### Films with (110) faces that contain cobalt: mean nearest-neighbour distance and surface energy

Values: mean nearest-neighbour distance and surface energy of 17 films with (110) faces that contain cobalt, obtained from MEAM calculations run in LAMMPS.

| crystal | crystal structure | film | mean nearest-neighbour distance (Å) | surface energy (J/m²) |
|---|---|---|---|---|
| FeCo3(110) | P4/mmm | 3.5 Å | 2.325 | 2.106 |
| Co5Pd(110) | P4/mmm | 3.6 Å | 2.337 | 2.017 |
| Fe2Co(110) | Cmme | 3.5 Å | 2.351 | 2.360 |
| CoCu2(110) | fluorite | 9.8 Å | 2.363 | 0.924 |
| Al2CoNi(110) | P4/mmm | 4.1 Å | 2.396 | 1.343 |
| Fe5Co2(110) | C2/m | 11.5 Å | 2.416 | 2.420 |
| Co(110) | fcc | 8.7 Å | 2.422 | 2.086 |
| Mn2CoNi(110) | P4/mmm | 6.1 Å | 2.435 | 1.487 |
| FeCo(110) | CsCl type | 10.1 Å | 2.443 | 2.483 |
| Co2Pd(110) | I4/mmm | 7.4 Å | 2.449 | 2.138 |
| Al5CoNi4(110) | P4/mmm | 8.0 Å | 2.454 | 1.528 |
| Co3Pd(110) | Pmmm | 8.3 Å | 2.477 | 1.988 |
| TiCo(110) | CsCl type | 10.5 Å | 2.501 | 2.804 |
| CoPd(110) | Pmmm | 4.2 Å | 2.511 | 1.725 |
| Co3Pd2(110) | I4/mmm | 5.5 Å | 2.511 | 2.167 |
| CoPt(110) | P4/mmm | 9.5 Å | 2.607 | 2.385 |
| Al6Co(110) | Immm | 11.3 Å | 2.647 | 0.807 |

The mean nearest-neighbour distance ranges from 2.325 Å for FeCo3(110) to 2.647 Å for Al6Co(110). No clear link between surface energy and mean nearest-neighbour distance appears in these values.